The table collects calculated volume per atom and lattice parameter c for 10 crystals of space group P-31c that contain fluorine. The method was PBE+U, and the program VASP 6.6.1.

```
crystal   volume per atom (Å³)  c (Å)
MgCoAgF6                 12.58   8.97
LiMgNiF6                 10.61   8.92
MnCuHgF6                 14.29   9.81
CaMnCuF6                 13.92   9.80
LiZnNiF6                 10.89   8.98
ZnCoAgF6                 12.78   9.02
LiVPdF6                  12.21   9.36
LiAlCoF6                 10.49   8.88
TlCdFeF6                 15.76   9.15
CdCoAgF6                 14.25   9.44
```

Crystals with a larger volume per atom mostly have a larger lattice parameter c as well. An exception is TlCdFeF6: its volume per atom is larger than that of CaMnCuF6 (15.76 Å³ against 13.92 Å³), yet its lattice parameter c is smaller (9.15 Å against 9.80 Å).

Looking down the column for lattice parameter c, we find the largest value for MnCuHgF6 (9.81 Å) and the smallest for LiAlCoF6 (8.88 Å). If we separate the 4 crystals that contain lithium from the rest, we find a mean lattice parameter c of 9.04 Å for them and of 9.37 Å for the others.